Below are 12 films that contain oxygen with their minimum direct gap, electron affinity and ionisation energy. Every value comes from a PBEsol calculation in Quantum ESPRESSO 7.5.

```
crystal,crystal structure,film,minimum direct gap (eV),electron affinity (eV),ionisation energy (eV)
ZnO(10-10),–,"8 Å, O at the surface",1.011,4.86,5.867
Al2Ga2SiO8(001),C2/m,22.3 Å,1.865,4.83,6.679
Ga2CuAgO4(11-20),P-6m2,4.5 Å,0.435,4.28,4.702
SiGeO4(001),P2_1/c,7.0 Å,2.942,4.22,7.163
MgZn3O4(100),Imm2,5.2 Å,1.359,4.05,5.410
NbGaO4(110),C2/m,7.2 Å,3.634,3.81,7.365
YVO4(100),I4_1/amd,3.6 Å,3.544,3.71,7.055
SrNiO3(10-10),P6_3mc,4.6 Å,1.351,2.91,3.878
Mg4ZnO5(110),I4/m,4.7 Å,2.228,2.76,4.713
BaSeO3(010),P2_1/m,11.3 Å,3.465,2.67,6.135
Mg5ZnO6(010),Cmmm,19.0 Å,3.485,1.90,4.302
KClO3(010),P2_1/m,11.2 Å,5.093,1.66,6.757
```

Of all entries, ZnO(10-10) shows the largest electron affinity and KClO3(010) the smallest electron affinity. In general, the electron affinity is smaller where the minimum direct gap is larger, though not in every case.

Compare SiGeO4(001) with SrNiO3(10-10): a larger minimum direct gap for SiGeO4(001) (2.942 eV against 1.351 eV) comes with a larger electron affinity (4.22 eV against 2.91 eV). YVO4(100) and Mg5ZnO6(010) have nearly the same minimum direct gap, 3.544 eV and 3.485 eV, but clearly different electron affinities: 3.71 eV and 1.90 eV. Among the 3 crystals that contain gallium, the mean electron affinity is 4.31 eV. The other crystals give a mean of 3.19 eV.